This table contains 12 point defects in crystals that contain hafnium. Their outward shift of the neighbours and defect formation energy were computed in SevenNet 0.13.0 with SevenNet-l3i5.

| crystal | crystal structure | defect | mean outward shift of neighbours (Å) | defect formation energy (eV) |
|---|---|---|---|---|
| Hf4WC5 | R-3m | Hf vacancy (site 1 of 2), cell of 29 atoms | 0.093 | 7.0 |
| HfTi3O8 | Pm | O vacancy (site 2 of 8), cell of 23 atoms | 0.073 | 6.1 |
| Hf3TiO8 | I-42m | O vacancy (4-fold site), cell of 23 atoms | −0.103 | 5.7 |
| HfNbS4 | – | Hf vacancy, sheet, cell of 35 atoms | −0.013 | 5.4 |
| HfTi2GeO8 | C222 | O vacancy (next to 1 Hf and 2 Ti), cell of 35 atoms | 0.092 | 5.2 |
| Hf2SiGeO8 | I-4 | O vacancy (next to 1 Ge), cell of 23 atoms | −0.331 | 3.8 |
| ZrHf5N6 | P-3m1 | Hf vacancy (site 2 of 3), cell of 35 atoms | 0.123 | 2.2 |
| Hf5TaCN5 | P3m1 | N vacancy (site 1 of 5), cell of 35 atoms | −0.050 | 2.1 |
| HfPtSi | Pnma | Si vacancy, cell of 23 atoms | −0.077 | 1.9 |
| ZrHf2TiO8 | Cm | Ti-on-Hf antisite (site 2 of 2), cell of 36 atoms | −0.049 | 1.8 |
| HfCoNiSi2 | I-4m2 | Si-on-Co antisite, cell of 25 atoms | 0.145 | 1.6 |
| HfTiO4 | Pc | Hf-on-Ti antisite, cell of 24 atoms | 0.091 | −1.3 |

In this set, the defect formation energy and the outward shift of the neighbours appear to be unrelated. Of all entries, the Hf vacancy in Hf4WC5 has the highest defect formation energy, at 7.0 eV, while the Hf-on-Ti antisite in HfTiO4 has the lowest, at −1.3 eV.

Only neutral defects are treated, and the energies are stated for exchange of atoms with the pure elements.